## Calculated band gaps of crystals of 5 elements

The band gaps of 11 crystals of 5 elements were calculated with PBE0@PBE, using GPAW, and are collected in the table. Before these calculations, the structures were relaxed with PBEsol. Unlike the other columns, the mean atomic mass comes directly from the formula.

```json
[
  {"crystal": "CsKSI3Br3", "structure": "R3m", "band gap (eV)": 2.233, "mean atomic mass (u)": 91.6},
  {"crystal": "Zn5CdTeSeS4", "structure": "Cm", "band gap (eV)": 2.611, "mean atomic mass (u)": 64.5},
  {"crystal": "Mg3Zn6Cd3Se11S", "structure": "P31m", "band gap (eV)": 2.666, "mean atomic mass (u)": 71.0},
  {"crystal": "Li3AlGa2S5O", "structure": "Cm", "band gap (eV)": 3.273, "mean atomic mass (u)": 30.3},
  {"crystal": "Ag2H6SeSO10", "structure": "P1", "band gap (eV)": 4.413, "mean atomic mass (u)": 24.6},
  {"crystal": "ZnAlGa3CdO8", "structure": "R3m", "band gap (eV)": 4.637, "mean atomic mass (u)": 38.7},
  {"crystal": "LaLuTaAsO8", "structure": "Cm", "band gap (eV)": 5.100, "mean atomic mass (u)": 58.1},
  {"crystal": "Cs2Mg2I3BrCl2", "structure": "Pm", "band gap (eV)": 5.555, "mean atomic mass (u)": 84.6},
  {"crystal": "BaZrHfPbO6", "structure": "Pmmm", "band gap (eV)": 5.676, "mean atomic mass (u)": 71.0},
  {"crystal": "Cs4H4SeS3O16", "structure": "P1", "band gap (eV)": 6.982, "mean atomic mass (u)": 34.5},
  {"crystal": "ZrHfSiGeO8", "structure": "I-4m2", "band gap (eV)": 7.434, "mean atomic mass (u)": 41.5}
]
```

The band gap does not follow the mean atomic mass in any evident way in these data. The band gap ranges from 2.233 eV for CsKSI3Br3 to 7.434 eV for ZrHfSiGeO8. For the 7 crystals that contain oxygen, the mean band gap is 5.359 eV. The remaining crystals give 3.266 eV.